Values of maximum zone-centre phonon frequency without LO shift and minimum optical phonon frequency were calculated for 7 crystals that contain lead using CHGNet 0.3.0 in the chgnet package and are tabulated here. No calculation is needed for the mean atomic mass, which is fixed by the formula.

```
crystal	max. phonon at Γ, no LO shift (cm⁻¹)	min. optical phonon at Γ (cm⁻¹)	mean atomic mass (u)
LuVPb2O6 (P4/mmm)	848.58	-303.9	74
LuPb2SbO6 (P4/mmm)	734.03	-65.8	81
Cu3WPb3Sb2O14 (P321)	674.42	-91.6	64
HfMoPb3O7 (I4mm)	560.57	-158.1	84
SnPbO3 (Amm2)	541.86	-41.6	75
PbClF (P4/nmm)	216.90	44.5	87
Pb2SeS (R-3m)	130.21	-26.7	131
```

At 44.5 cm⁻¹, the minimum optical phonon frequency of PbClF is the highest in the set. The minimum optical phonon frequency of LuVPb2O6, -303.9 cm⁻¹, is the lowest. Crystals with a higher maximum zone-centre phonon frequency without LO shift tend to have a lower minimum optical phonon frequency, though not without exception. Compare LuPb2SbO6 and HfMoPb3O7: the maximum zone-centre phonon frequency without LO shift is 734.03 cm⁻¹ for LuPb2SbO6 and 560.57 cm⁻¹ for HfMoPb3O7, so LuPb2SbO6 has the higher maximum zone-centre phonon frequency without LO shift. Its minimum optical phonon frequency is nevertheless higher, at -65.8 cm⁻¹ against -158.1 cm⁻¹. Imaginary phonon frequencies are listed as negative numbers in this table. Any such entry means the structure is not stable in its current form.